Crystals of two elements compared by band gap, effective electron mass and effective hole mass

With GLLB-SC in GPAW 26.7.0, we calculate the band gap, effective electron mass and effective hole mass of 17 crystals of two elements and list them below. The calculations start from crystal structures that PBEsol has already relaxed. The column of mean atomic mass needs no calculation. We read it off the formula.

```
crystal     structure  mean atomic mass (u)  band gap (eV)  electron mass (mₑ)  hole mass (mₑ)
CdTe      zinc blende                   120          1.457                0.09            0.20
Na3Sb        P6_3/mmc                    48          1.937                0.15            0.45
ZnS            P6_3mc                    49          3.786                0.21            0.45
Na2Se    antifluorite                    42          4.820                0.31            1.08
Li3Bi           Fm-3m                    57          1.150                0.34            0.26
AlSb      zinc blende                    74          2.041                0.35            0.22
BeTe      zinc blende                    68          3.069                0.35            0.29
SrTe        rock salt                   108          3.329                0.36            0.41
CsF         rock salt                    76         10.552                0.44            2.65
NaSi             C2/c                    26          2.397                0.46            0.71
K2S3           Cmc2_1                    35          2.702                0.61            2.84
CaO         rock salt                    28          7.286                0.63            0.81
OsP2             Pnnm                    84          1.355                0.64            0.39
Rb2S3          Cmc2_1                    53          2.819                0.67            3.56
NaN3             C2/m                    16          6.377                1.37            2.01
HfO2           Pca2_1                    70          7.511                2.26            1.60
IrF3             R-3c                    62          2.318                3.32            2.96
```

The effective hole mass and the effective electron mass mostly go up together in this table. The tendency fails for Na2Se against OsP2: the effective hole mass of Na2Se is larger (1.08 mₑ versus 0.39 mₑ), and still its effective electron mass is smaller (0.31 mₑ versus 0.64 mₑ).

Another exception appears when we compare Na3Sb with AlSb. Although Na3Sb shows the larger effective hole mass (0.45 mₑ against 0.22 mₑ for AlSb), its effective electron mass is smaller, with 0.15 mₑ against 0.35 mₑ. On average, the effective hole mass is 2.28 mₑ for the 3 crystals that contain sulfur and 1.00 mₑ for the others. Rb2S3 has the largest effective hole mass in the table, 3.56 mₑ, and CdTe has the smallest effective hole mass, 0.20 mₑ.